Below are the distance to the site's neighbours and maximum gap near the Fermi level of 7 point defects in crystals that contain germanium, each obtained from an r2SCAN calculation in the unnamed code.

```
crystal   crystal structure                      defect  mean distance to neighbours (Å)  max. gap near the Fermi level (eV)
Si2GeO6                  C2                    12.5% Ga                             1.82                               5.099
InGeTe3                   –              16.7% P, sheet                             2.28                               1.176
Sc2Ge2O7               C2/m   B-doped, cell of 33 atoms                             1.49                               3.485
GeSn3O8                C2/m  Sb-doped, cell of 48 atoms                             2.01                               1.486
GeSnO4                 P2/c   N-doped, cell of 24 atoms                             2.04                               2.153
LiGe2N3              Cmc2_1  Al-doped, cell of 36 atoms                             1.86                               2.533
In2Ge2O7               C2/m                      10% Si                             1.63                               2.828
```

Range of the distance to the site's neighbours: from 1.49 Å for B-doped Sc2Ge2O7 to 2.28 Å for InGeTe3 with 16.7% P. A larger distance to the site's neighbours mostly goes with a smaller maximum gap near the Fermi level in this table. One case against the trend: for Si2GeO6 with 12.5% Ga the distance to the site's neighbours is 1.82 Å and the maximum gap near the Fermi level is 5.099 eV, for B-doped Sc2Ge2O7 the distance to the site's neighbours is 1.49 Å and the maximum gap near the Fermi level is 3.485 eV. The larger distance to the site's neighbours here comes with the larger maximum gap near the Fermi level.